The ionisation energy, band gap and mean nearest-neighbour distance of films that contain tellurium

In the table below are the ionisation energy, band gap and mean nearest-neighbour distance of 14 films that contain tellurium. These values were not taken from elsewhere but calculated by us with r2SCAN+rVV10 in the unnamed plane-wave code.

| crystal | crystal structure | film | ionisation energy (eV) | band gap (eV) | mean nearest-neighbour distance (Å) |
|---|---|---|---|---|---|
| RuTeSe(010) | Pmn2_1 | 18.5 Å | 4.8 | 0.16 | 2.492 |
| Sc2GeTe3Se(010) | Imm2 | 14.5 Å | 4.6 | 0.44 | 2.712 |
| Cu2GeTeS2(100) | Imm2 | 7.8 Å | 5.1 | 0.45 | 2.276 |
| Lu2Tl5Bi3Te10(11-20) | – | 11 Å, Lu at the surface | 4.6 | 0.65 | 3.058 |
| Sc2Tl5Bi3Te10(11-20) | – | 11 Å, Sc at the surface | 4.8 | 0.70 | 3.018 |
| SnPb2Te2Se(10-10) | P-3m1 | 7.8 Å | 5.0 | 0.81 | 2.942 |
| PbTe(110) | rock salt | 18.1 Å | 4.9 | 0.98 | 3.095 |
| ZnInAsTe(11-20) | R3m | 6.4 Å | 5.3 | 0.99 | 2.516 |
| Zn4TeSe2S(100) | I-42m | 14.2 Å | 4.8 | 1.00 | 2.355 |
| CdPbTe2(11-20) | R-3m | 4.5 Å | 5.2 | 1.30 | 2.850 |
| HgZnTe2(11-20) | R3m | 9.0 Å | 5.3 | 1.44 | 2.647 |
| BeCdTeSe(11-20) | P3m1 | 12.5 Å | 5.7 | 2.05 | 2.356 |
| MgZn2Te3(11-20) | P3m1 | 6.7 Å | 5.6 | 2.11 | 2.619 |
| MgZnTe2(110) | I-42d | 15.5 Å | 5.8 | 2.56 | 2.651 |

On the whole, crystals with a larger band gap also tend to have a higher ionisation energy, although the trend is not without exceptions. The comparison between Zn4TeSe2S(100) and Cu2GeTeS2(100) runs the other way. Although the band gap of Zn4TeSe2S(100) is larger, at 1.00 eV against 0.45 eV, its ionisation energy is lower, at 4.8 eV against 5.1 eV. Among these crystals, MgZnTe2(110) has the largest band gap, at 2.56 eV, while RuTeSe(010) has the smallest, at 0.16 eV.